### Table of films with (110) faces that contain arsenic with surface energy and band gap

Here are 9 films with (110) faces that contain arsenic with their surface energy and band gap. These values come from PBEsol calculations run in SIESTA 5.4.2.

```
crystal          crystal structure    film  surface energy (J/m²)  band gap (eV)
GaAs(110)              zinc blende  10.1 Å                    0.7            0.8
TaAs2(110)                    C2/m   9.3 Å                    1.6            0.0
InAs(110)              zinc blende  17.2 Å                    0.6            0.5
MnPtAs(110)           half-Heusler  10.5 Å                    1.4            0.0
ScTaGa2As2(110)               F222   8.8 Å                    0.9            0.0
ZnGeAs2(110)                 I-42d  10.2 Å                    0.7            0.4
Ga3Sb2As(110)               Cmc2_1  12.4 Å                    0.5            0.9
AlAs(110)              zinc blende  16.1 Å                    0.9            0.9
NbAs(110)                   I4_1md   6.1 Å                    2.1            0.0
```

As a rough rule, crystals with a higher surface energy here tend to have a smaller band gap, though not in every case. Compare AlAs(110) with InAs(110). Although AlAs(110) has the higher surface energy, 0.9 J/m² against 0.6 J/m², its band gap of 0.9 eV is larger than that of InAs(110), 0.5 eV.